Quantum ESPRESSO calculations with r2SCAN gave the effective hole mass, effective electron mass and band gap of the 7 crystals of three elements tabulated below. The structures used here are those relaxed with LDA.

```json
[
  {"crystal": "TiSi4C5", "structure": "R3m", "hole mass (mₑ)": 0.7, "electron mass (mₑ)": 1.009, "band gap (eV)": 1.3},
  {"crystal": "Ca5ZnO6", "structure": "P-3m1", "hole mass (mₑ)": 1.0, "electron mass (mₑ)": 0.673, "band gap (eV)": 4.2},
  {"crystal": "Si2CO6", "structure": "C2", "hole mass (mₑ)": 2.8, "electron mass (mₑ)": 0.507, "band gap (eV)": 7.1},
  {"crystal": "BaHI", "structure": "P4/nmm", "hole mass (mₑ)": 0.7, "electron mass (mₑ)": 0.456, "band gap (eV)": 3.0},
  {"crystal": "Mg5ZnO6", "structure": "P-3m1", "hole mass (mₑ)": 1.8, "electron mass (mₑ)": 0.440, "band gap (eV)": 4.5},
  {"crystal": "K3ICl2", "structure": "P-6m2", "hole mass (mₑ)": 1.1, "electron mass (mₑ)": 0.432, "band gap (eV)": 4.1},
  {"crystal": "Ag3AuS2", "structure": "R32", "hole mass (mₑ)": 0.8, "electron mass (mₑ)": 0.416, "band gap (eV)": 1.3}
]
```

Mean band gap: 5.3 eV for the 3 crystals that contain oxygen, 2.4 eV for the rest. Band gap and effective hole mass tend to rise together: a larger band gap mostly means a larger effective hole mass. Against this, BaHI has a larger band gap than Ag3AuS2 (3.0 eV against 1.3 eV) but a smaller effective hole mass (0.7 mₑ against 0.8 mₑ).